# Table of effective electron mass and volume per atom for crystals of two elements

For 6 crystals of two elements, the effective electron mass and volume per atom were calculated with r2SCAN+rVV10 using VASP, and the results are collected in the table below. The calculations do not produce the mean atomic mass, which is determined by the formula of each crystal.

```
crystal,structure,mean atomic mass (u),electron mass (mₑ),volume per atom (Å³)
Ge2O3,R-3,38.7,1.150,13.15
SnSe2,Ibam,92.2,0.493,32.56
InSe,P6_3/mmc,96.9,0.114,29.67
Mg2C3,Pnnm,16.9,0.460,12.39
PbTe,Cmcm,167.4,0.203,33.97
CaS,rock salt,36.1,0.416,22.90
```

The volume per atom ranges from 12.39 Å³ for Mg2C3 to 33.97 Å³ for PbTe. On the whole, the volume per atom tends to rise with the mean atomic mass. The tendency does not hold for Ge2O3 and CaS. The mean atomic mass is 38.7 u for Ge2O3 and 36.1 u for CaS, while the volume per atom is 13.15 Å³ and 22.90 Å³ respectively, so the volume per atom of Ge2O3 is smaller.